### Crystals of space group R3 that contain oxygen and their lattice parameter a and density

The table lists 10 crystals of space group R3 that contain oxygen. For each, it gives the lattice parameter a and density. All values were calculated with PBE+D3(BJ) in SIESTA 5.4.2.

```json
[
  {"crystal": "GaIn3O6", "a (Å)": 5.46, "density (g/cm³)": 6.881},
  {"crystal": "AlIn3O6", "a (Å)": 5.41, "density (g/cm³)": 6.505},
  {"crystal": "Ga3InO6", "a (Å)": 5.20, "density (g/cm³)": 6.471},
  {"crystal": "Mg2GeSnO6", "a (Å)": 5.19, "density (g/cm³)": 5.187},
  {"crystal": "Al2GaInO6", "a (Å)": 5.07, "density (g/cm³)": 5.547},
  {"crystal": "Cd2SiGeO6", "a (Å)": 5.07, "density (g/cm³)": 6.284},
  {"crystal": "MgZnGe2O6", "a (Å)": 5.04, "density (g/cm³)": 5.400},
  {"crystal": "ZnCdSiGeO6", "a (Å)": 5.01, "density (g/cm³)": 5.972},
  {"crystal": "MgZnSiGeO6", "a (Å)": 4.92, "density (g/cm³)": 4.962},
  {"crystal": "Mg2SiGeO6", "a (Å)": 4.91, "density (g/cm³)": 4.287}
]
```

The lattice parameter a and the density tend to rise together. A larger lattice parameter a usually comes with a higher density. Some crystals may not follow. Not every pair fits. Mg2GeSnO6 has the larger lattice parameter a, 5.19 Å compared with 5.01 Å for ZnCdSiGeO6. Its density, 5.187 g/cm³, is lower than the 5.972 g/cm³ of ZnCdSiGeO6. Among these crystals, GaIn3O6 has the largest lattice parameter a. Mg2SiGeO6 has the smallest one.